# Calculated volume per atom, band gap, formation energy and density of crystals that contain scandium

For 13 crystals that contain scandium we collect here the volume per atom, band gap, formation energy and density, obtained from calculations with PBEsol in VASP 6.6.1.

| crystal | structure | volume per atom (Å³) | band gap (eV) | formation energy (eV/atom) | density (g/cm³) |
|---|---|---|---|---|---|
| ScTaGa2Pd2 | Pmc2_1 | 16.08 | 0.0 | -0.60 | 10.0 |
| Sc2Zn2AlGaO8 | Pm | 11.03 | 2.7 | -2.63 | 4.8 |
| Sc2AlGa3P6 | P31m | 22.06 | 1.4 | -0.53 | 3.2 |
| ScTi3N4 | Pm-3m | 9.71 | 0.0 | -1.96 | 5.2 |
| ScAgS2 | P3m1 | 20.08 | 1.3 | -1.24 | 4.5 |
| ScAl2Sb3 | P-6m2 | 23.67 | 0.0 | -0.24 | 5.4 |
| ScAl5Ag6O12 | P-31m | 11.35 | 1.6 | -2.09 | 6.2 |
| ScZnGaC2 | P-4m2 | 13.64 | 0.0 | 0.55 | 5.0 |
| ScZrNi4Si4 | Cmmm | 13.47 | 0.0 | -0.88 | 6.0 |
| Sc5ZrGaTe2 | Amm2 | 21.69 | 0.0 | -0.77 | 5.5 |
| Sc2InNi2 | P4/mbm | 16.50 | 0.0 | -0.55 | 6.5 |
| ScPdAs | half-Heusler | 18.51 | 0.5 | -1.06 | 6.8 |
| Mg2Sc3AlO8 | R-3m | 11.30 | 4.2 | -3.27 | 3.6 |

As a rule, crystals with a higher formation energy also tend to have a larger volume per atom, though the tendency is not strict. One exception is ScZnGaC2: its formation energy of 0.55 eV/atom is higher than that of Sc5ZrGaTe2 (-0.77 eV/atom), but its volume per atom, 13.64 Å³, is smaller than the 21.69 Å³ of Sc5ZrGaTe2.

A further exception involves ScTaGa2Pd2 and ScAgS2: ScTaGa2Pd2 has the higher formation energy (-0.60 eV/atom against -1.24 eV/atom), yet its volume per atom is smaller than that of ScAgS2 (16.08 Å³ against 20.08 Å³). In this set, no crystal exceeds ScZnGaC2 in formation energy (0.55 eV/atom), and none falls below Mg2Sc3AlO8 (-3.27 eV/atom). For the 3 crystals that contain oxygen, the formation energy averages -2.66 eV/atom. The other crystals in the table average -0.73 eV/atom.